**Films that contain palladium: density of states near the Fermi level, mean nearest-neighbour distance and work function**

Below are the density of states near the Fermi level, mean nearest-neighbour distance and work function of 15 films that contain palladium. All values were calculated with LDA, using Quantum ESPRESSO.

```
crystal         crystal structure                     film  DOS within 0.2 eV of the Fermi level (states/eV per atom)  mean nearest-neighbour distance (Å)  work function (eV)
HgPd(110)                  P4/mmm                   10.6 Å                                                      0.348                                2.766                4.84
Co2Pd(11-20)            CdI2 type                    6.4 Å                                                      1.033                                2.362                4.92
Pd2Pt4Ge3(010)               Amm2                   11.6 Å                                                      0.316                                2.458                5.37
CoNi2Pd3(100)                C2/m                    6.4 Å                                                      1.400                                2.485                5.41
PdSb(11-20)             NiAs type                    6.1 Å                                                      0.647                                2.631                4.85
NiPd(11-20)                  R-3m                    7.9 Å                                                      1.695                                2.463                5.10
CoHgPd2O4(100)               C2/m                    5.9 Å                                                      0.452                                1.892                4.40
Pd2Ge(10-10)                P-62m                    5.8 Å                                                      0.323                                2.465                4.99
Fe3CoNiPd(010)               Amm2                    3.6 Å                                                      1.179                                2.369                5.01
Ag2PdSn(100)                 Pmmn                    9.3 Å                                                      0.366                                2.736                4.95
PdRu2(111)                      –  13 Å, Pd at the surface                                                      1.195                                2.594                5.32
PdSi(001)                    Pnma                   12.1 Å                                                      0.427                                2.402                4.78
PdSe2(001)                   Pa-3                    9.2 Å                                                      0.408                                2.439                4.99
PdS2(010)                    Pbca                   11.2 Å                                                      0.281                                2.141                5.14
CoPdO2(11-20)                R-3m                    8.4 Å                                                      0.505                                1.867                4.96
```

- Highest value of density of states near the Fermi level: NiPd(11-20), 1.695 states/eV per atom. Lowest value: PdS2(010), 0.281 states/eV per atom.
- No clear connection between the work function and the density of states near the Fermi level can be seen here.
- Averaged over the 3 crystals that contain nickel, the density of states near the Fermi level is 1.425 states/eV per atom. Averaged over the others, it is 0.525 states/eV per atom.